### Calculated gap between filled and empty levels and substitution energy of germanium-doped crystals that contain oxygen

The following table gives the calculated gap between filled and empty levels and substitution energy for each of 12 germanium-doped crystals that contain oxygen. All values were obtained with PBE in CP2K 2026.2.

```
crystal     crystal structure                      defect  gap between filled and empty levels (eV)  substitution energy (eV)
HfSiSn2O8                C2/m  Ge-doped, cell of 36 atoms                                      2.11                     −0.18
AlInCdO4                  R3m  Ge-doped, cell of 28 atoms                                      0.00                      3.99
ScInO3                    R32  Ge-doped, cell of 40 atoms                                      0.00                      1.46
GaPO4                     I-4  Ge-doped, cell of 30 atoms                                      0.00                      5.22
MgSiO3                   Imm2  Ge-doped, cell of 30 atoms                                      3.88                      3.22
ScBiTeO2                 I4mm  Ge-doped, cell of 25 atoms                                      0.00                      0.00
BiPO5                      Cc  Ge-doped, cell of 42 atoms                                      0.18                      1.43
AlBO3                    R-3c  Ge-doped, cell of 40 atoms                                      0.85                      5.85
SnSiO4                   P2_1  Ge-doped, cell of 36 atoms                                      3.08                     −1.04
HfSi2SnO8               I-4m2  Ge-doped, cell of 48 atoms                                      2.00                      1.30
Al2Ga2SiO8               C2/m  Ge-doped, cell of 26 atoms                                      0.00                      2.84
ZrHfSi2O8               I-4m2  Ge-doped, cell of 36 atoms                                      4.60                      3.90
```

For the 6 crystals that contain silicon, the mean gap between filled and empty levels amounts to 2.61 eV, compared with 0.17 eV for the remainder of the table. In this table, the substitution energy and the gap between filled and empty levels show no clear relation to each other. The defect energies are for neutral defects, with atoms exchanged with the pure elements.